Computed densities of states near the Fermi level of crystals of space group Cmmm

This file holds densities of states near the Fermi level for 13 crystals of space group Cmmm. The values come from PBEsol calculations run in CP2K. The structures used here come from an earlier relaxation with r2SCAN. The mean atomic mass is not a calculated result. It follows from the formula.

| crystal | mean atomic mass (u) | DOS within 0.2 eV of the Fermi level (states/eV per atom) |
|---|---|---|
| TaRu | 141 | 0.848 |
| In3Ni2Au | 110 | 0.511 |
| NbRu | 97 | 1.039 |
| In3Ni2Ag | 95 | 0.512 |
| Al4NiPt2Ir | 94 | 0.355 |
| Al4NiPt2Ru | 82 | 0.339 |
| HfTiC | 79 | 0.574 |
| Al4CoNiPt2 | 77 | 0.463 |
| TaWO4 | 71 | 0.429 |
| NbAl | 60 | 0.464 |
| Zr4CN3 | 52 | 0.280 |
| Al3Ni2Ru | 50 | 0.459 |
| SrCu2O3 | 44 | 0.308 |

The highest density of states near the Fermi level belongs to NbRu (1.039 states/eV per atom). The lowest density of states near the Fermi level belongs to Zr4CN3 (0.280 states/eV per atom). Sorting by density of states near the Fermi level roughly sorts by mean atomic mass too. Crystals with a higher density of states near the Fermi level mostly have a higher mean atomic mass.

One exception is NbAl. It has a higher density of states near the Fermi level than Al4NiPt2Ir (0.464 states/eV per atom against 0.355 states/eV per atom), but its mean atomic mass is lower (60 u against 94 u). Of the crystals listed, 4 contain ruthenium. On average their density of states near the Fermi level is 0.671 states/eV per atom. The other crystals average 0.433 states/eV per atom.

Some of these crystals exist only on paper. The calculations do not show which ones can be made.